### Worked example: mean nearest-neighbour distance and density of crystals of space group Pm-3m

The table holds calculated mean nearest-neighbour distance and density for 9 crystals of space group Pm-3m. The method was LDA, and the program was ABINIT. The mean atomic mass needs no calculation of the crystal. The formula is enough.

```json
[
  {"crystal": "Mg3PN", "mean atomic mass (u)": 23.6, "mean nearest-neighbour distance (Å)": 2.225, "density (g/cm³)": 2.82},
  {"crystal": "Mg3ZnO4", "mean atomic mass (u)": 25.3, "mean nearest-neighbour distance (Å)": 2.087, "density (g/cm³)": 4.62},
  {"crystal": "Mg3AsN", "mean atomic mass (u)": 32.4, "mean nearest-neighbour distance (Å)": 2.252, "density (g/cm³)": 3.73},
  {"crystal": "Mg3SbN", "mean atomic mass (u)": 41.7, "mean nearest-neighbour distance (Å)": 2.324, "density (g/cm³)": 4.38},
  {"crystal": "Sr3MgO4", "mean atomic mass (u)": 43.9, "mean nearest-neighbour distance (Å)": 2.460, "density (g/cm³)": 4.90},
  {"crystal": "Ca3SnO", "mean atomic mass (u)": 51.0, "mean nearest-neighbour distance (Å)": 2.546, "density (g/cm³)": 4.07},
  {"crystal": "Ba4S3O", "mean atomic mass (u)": 82.7, "mean nearest-neighbour distance (Å)": 3.067, "density (g/cm³)": 4.76},
  {"crystal": "Ba3AsN", "mean atomic mass (u)": 100.2, "mean nearest-neighbour distance (Å)": 2.879, "density (g/cm³)": 5.53},
  {"crystal": "Sb", "mean atomic mass (u)": 121.8, "mean nearest-neighbour distance (Å)": 3.046, "density (g/cm³)": 7.15}
]
```

- Sb has the highest density in the table, 7.15 g/cm³. The lowest density belongs to Mg3PN, with 2.82 g/cm³.
- There is a trend. A higher density tends to go with a higher mean atomic mass.
- Mg3ZnO4 has a higher density than Ca3SnO (4.62 g/cm³ against 4.07 g/cm³). Yet its mean atomic mass is lower: 25.3 u against 51.0 u.
- Density equals mean atomic mass divided by volume per atom. For Ca3SnO the volume per atom is 20.8 Å³. For Mg3ZnO4 it is 9.1 Å³. This difference outweighs the heavier atoms of Ca3SnO, and so Ca3SnO is less dense.
- The series Mg3PN 2.82 g/cm³, Mg3AsN 3.73 g/cm³, Mg3SbN 4.38 g/cm³ changes one element down a group. The density increases at each step.
- The mean density is 4.09 g/cm³ for the 5 crystals that contain magnesium. For the others it is 5.38 g/cm³.